**Crystals that contain boron: band gaps**

Calculations with PBEsol in ABINIT gave the band gaps shown here for 13 crystals that contain boron. The mean atomic mass is not a calculated result. It follows from the chemical formula. These results do not indicate whether every crystal listed can be made. Some of them exist only on paper.

```
crystal	structure	mean atomic mass (u)	band gap (eV)
ScTaBO	P-6m2	63.2	0.0
Hf2TaNbB8	Pmmm	59.8	0.0
B4Sb2AsP	P3m1	49.1	0.2
InBN2	Pmn2_1	38.4	1.1
SnB3	R-3m	37.8	0.0
YScBN3	Imm2	31.1	0.8
Al3BP4	Cc	27.0	0.9
B3AsPN	P3m1	25.4	0.0
Al3InB2N6	P1	25.1	3.2
B3SbO6	C2	25.0	3.9
AlBP2	P-4m2	24.9	0.5
AlB3N4	P3m1	14.4	3.3
AlB3N4	P-43m	14.4	3.5
```

- Among the 5 crystals that contain aluminium, the band gap averages 2.3 eV. The other crystals average 0.8 eV.
- Crystals with a larger band gap tend to have a lower mean atomic mass.
- Against the trend, InBN2, although its band gap (1.1 eV) is larger than that of B3AsPN (0.0 eV), has a mean atomic mass of 38.4 u, which is higher than the 25.4 u of B3AsPN.